### Table of formation energy, lattice parameter a and density: crystals of space group Pmm2 that contain silicon

This table holds calculated formation energy, lattice parameter a and density for 8 crystals of space group Pmm2 that contain silicon. The calculations were done in CP2K at the optB88-vdW level. The mean atomic mass column needs no calculation, since it follows from the formula alone.

| crystal | mean atomic mass (u) | formation energy (eV/atom) | a (Å) | density (g/cm³) |
|---|---|---|---|---|
| Si11Ge | 32 | 0.01 | 3.88 | 2.6 |
| SiGe | 50 | 0.03 | 3.97 | 3.8 |
| SiGeSn2 | 85 | 0.13 | 4.31 | 4.8 |
| SiSn2Pb | 118 | 0.22 | 4.55 | 5.7 |
| ZrTiMo2Si4 | 55 | −0.23 | 3.09 | 5.7 |
| ZrVMo2Si4 | 56 | −0.16 | 3.11 | 5.9 |
| ZrHfMo2Si4 | 72 | −0.24 | 3.15 | 7.1 |
| W3MoSi7Ge | 76 | −0.09 | 3.26 | 9.0 |

The lattice parameter a ranges from 3.09 Å for ZrTiMo2Si4 to 4.55 Å for SiSn2Pb. If one sorts the crystals by lattice parameter a, the formation energy mostly increases along with it: a larger lattice parameter a tends to come with a higher formation energy. One exception is ZrHfMo2Si4. Its lattice parameter a is larger than that of ZrTiMo2Si4 (3.15 Å against 3.09 Å), and still its formation energy, at −0.24 eV/atom, is lower than that of ZrTiMo2Si4, at −0.23 eV/atom. Averaged over the 4 crystals that contain molybdenum, the lattice parameter a is 3.15 Å. The remaining crystals give a mean of 4.18 Å.